**The band gap and formation energy of crystals that contain tin from calculation**

The following table gives 10 crystals that contain tin together with their band gap and formation energy, as obtained from PBEsol calculations run in VASP 6.6.1. Do not mistake the mean atomic mass for a computed property, because it comes straight from the formula of each crystal. Calculations of this kind do not tell us whether all of these crystals can actually be made, and some of them exist only on paper.

| crystal | mean atomic mass (u) | band gap (eV) | formation energy (eV/atom) |
|---|---|---|---|
| In2AgAu11Sn2 (I4/mmm) | 171.35 | 0.00 | -0.0803 |
| CaGeSnO5 (C2/c) | 38.93 | 2.63 | -2.1977 |
| ZnIn2SnO6 (R3) | 50.97 | 1.13 | -1.6354 |
| Cr3Fe3Sn2 (P-6m2) | 70.12 | 0.00 | 0.1572 |
| Mg2Zn4CdSnO8 (P1) | 41.83 | 0.94 | -1.6502 |
| ZrHf2SnO8 (I-42m) | 57.91 | 3.65 | -3.1216 |
| Hg2SnTeS2 (Imm2) | 118.60 | 0.00 | -0.1864 |
| Hf2SnO6 (Immm) | 63.52 | 1.96 | -2.9081 |
| In3Au2Sn (R-3m) | 142.85 | 0.00 | -0.2372 |
| MgZn2CdSn2O8 (C2/m) | 45.21 | 0.49 | -1.6350 |

- Taking the mean band gap of the 6 crystals that contain oxygen gives 1.80 eV, and the same mean for all the others gives 0.00 eV.
- The band gap runs against the formation energy here. In most pairs of crystals, the one with the higher formation energy has the smaller band gap.
- One exception is worth pointing out: CaGeSnO5 has a higher formation energy than Hf2SnO6 (-2.1977 eV/atom against -2.9081 eV/atom), but its band gap is larger, 2.63 eV compared with 1.96 eV.